## Calculated ionisation energy, minimum direct gap and electron affinity of films that contain copper

The table lists the ionisation energy, minimum direct gap and electron affinity of 7 films that contain copper. All values were calculated with LAK in VASP. The structures used here had been relaxed with PBEsol.

| crystal | crystal structure | film | ionisation energy (eV) | minimum direct gap (eV) | electron affinity (eV) |
|---|---|---|---|---|---|
| Cu4SO(110) | P-43m | 9.6 Å | 5.310 | 0.334 | 5.0 |
| KCu3S2(100) | C2/m | 13.2 Å | 3.402 | 0.680 | 2.9 |
| Cu2O(111) | Pn-3m | 9.8 Å | 4.893 | 0.789 | 4.1 |
| LiCuO2(100) | C2/m | 12.5 Å | 6.429 | 1.131 | 5.7 |
| LaCuSeO(100) | P4/nmm | 4.0 Å | 4.038 | 1.290 | 2.7 |
| AlGaCu2O4(001) | Pnnm | 5.8 Å | 4.853 | 1.392 | 3.5 |
| ScCuS2(11-20) | P3m1 | 9.3 Å | 5.073 | 1.466 | 3.7 |

LiCuO2(100) has the highest ionisation energy, at 6.429 eV, and KCu3S2(100) the lowest, at 3.402 eV. The ionisation energy and the electron affinity tend to rise together. The tendency does not hold for LaCuSeO(100) and KCu3S2(100). Although the ionisation energy of LaCuSeO(100) is higher (4.038 eV against 3.402 eV), its electron affinity is smaller (2.7 eV against 2.9 eV).